The table below gives the maximum gap near the Fermi level and distance to the site's neighbours of 8 gallium-doped crystals, all calculated with PBEsol in the unnamed plane-wave code.

| crystal | crystal structure | defect | max. gap near the Fermi level (eV) | mean distance to neighbours (Å) |
|---|---|---|---|---|
| MgZnO2 | C2/m | Ga-doped, cell of 24 atoms | 1.55 | 2.08 |
| CdTe | wurtzite | Ga-doped, cell of 36 atoms | 0.51 | 2.74 |
| AlN | wurtzite | Ga-doped, cell of 72 atoms | 4.02 | 1.94 |
| ZnCd2Te3 | Imm2 | Ga-doped, cell of 30 atoms | 0.56 | 2.77 |
| BN | wurtzite | Ga-doped, cell of 72 atoms | 4.92 | 1.79 |
| AlAgO2 | Pna2_1 | Ga-doped, cell of 32 atoms | 0.69 | 1.84 |
| Mg2Cd2Te3Se | C2 | Ga-doped, cell of 32 atoms | 1.04 | 2.73 |
| Cd2SiGeO6 | R3 | Ga-doped, cell of 40 atoms | 1.89 | 1.99 |

On the whole, the maximum gap near the Fermi level is smaller where the distance to the site's neighbours is larger. One exception is Ga-doped MgZnO2: its distance to the site's neighbours of 2.08 Å is larger than the 1.84 Å of Ga-doped AlAgO2, but its maximum gap near the Fermi level, 1.55 eV, is larger than that of Ga-doped AlAgO2, 0.69 eV. Splitting the table gives a mean maximum gap near the Fermi level of 0.70 eV for the 3 crystals that contain tellurium and of 2.61 eV for all others. The maximum gap near the Fermi level is largest for Ga-doped BN and smallest for Ga-doped CdTe, the two values being 4.92 eV and 0.51 eV.